## Formation energy and volume per atom for a set of crystals that contain sulfur

Calculations with PET-OMat-S+D3(BJ) in UPET gave the formation energy and volume per atom of 11 crystals that contain sulfur, which are collected in this table. Unlike the other columns, the mean atomic mass followed directly from the chemical formula.

| crystal | structure | formation energy (eV/atom) | mean atomic mass (u) | volume per atom (Å³) |
|---|---|---|---|---|
| Hf2Se3S | Cm | −1.430 | 104.33 | 23.7 |
| Mg6TeS5 | C2 | −1.368 | 36.14 | 23.7 |
| LuScB2S6 | R-3 | −1.232 | 43.39 | 19.6 |
| ScCd2CuS4 | I-42m | −0.928 | 57.70 | 22.7 |
| MoSeS | P3m1 | −0.843 | 68.99 | 18.5 |
| TiSn2Se5S | P3m1 | −0.617 | 79.13 | 23.7 |
| Cd2SeS | P3m1 | −0.610 | 83.96 | 26.9 |
| Cd3HgSeS3 | Pm | −0.533 | 89.12 | 26.2 |
| Si2TeS3 | Cm | −0.532 | 46.66 | 26.8 |
| Sn3Se5S | R3 | −0.406 | 87.01 | 25.3 |
| Bi6Te3Se4S2 | P-1 | −0.316 | 134.45 | 29.4 |

The formation energy ranged from −1.430 eV/atom for Hf2Se3S to −0.316 eV/atom for Bi6Te3Se4S2. In most cases, a higher formation energy went with a larger volume per atom. The tendency did not hold for MoSeS and Hf2Se3S. MoSeS had a formation energy of −0.843 eV/atom and a volume per atom of 18.5 Å³, while Hf2Se3S had −1.430 eV/atom and 23.7 Å³, so the higher formation energy came with the smaller volume per atom. A mean formation energy of −0.679 eV/atom was found for the 7 crystals that contain selenium, compared with −1.015 eV/atom for the remaining ones.

Not all of the crystals here are known to be makeable. Calculations of this kind did not decide this, and some exist only on paper.